# Computed refractive index and formation energy across crystals that contain indium

This table gathers calculated values of refractive index and formation energy for 9 crystals that contain indium. The calculations used r2SCAN+D3(BJ) and were run in the unnamed code.

```
crystal     structure  long-wavelength refractive index  formation energy (eV/atom)
LuYIn2O6         Imm2                              2.04                      -2.765
YScInN3          P3m1                              2.86                      -1.403
Sc3Ga2InN6         R3                              2.48                      -1.190
Al2InN3        Cmc2_1                              2.24                      -1.159
Al3Ga2InN6       P31m                              2.23                      -1.056
ScInN2         Pmn2_1                              2.52                      -1.015
AlGaInN3           Cc                              2.34                      -0.831
Ga2InN3        Cmc2_1                              2.47                      -0.504
InPSe2S2           C2                              2.43                      -0.461
```

YScInN3 shows the highest refractive index in the table, at 2.86, while LuYIn2O6 shows the lowest, at 2.04. In this table, the formation energy and the refractive index show no clear relation. The 3 crystals that contain scandium have a mean refractive index of 2.62, compared with 2.29 for the rest.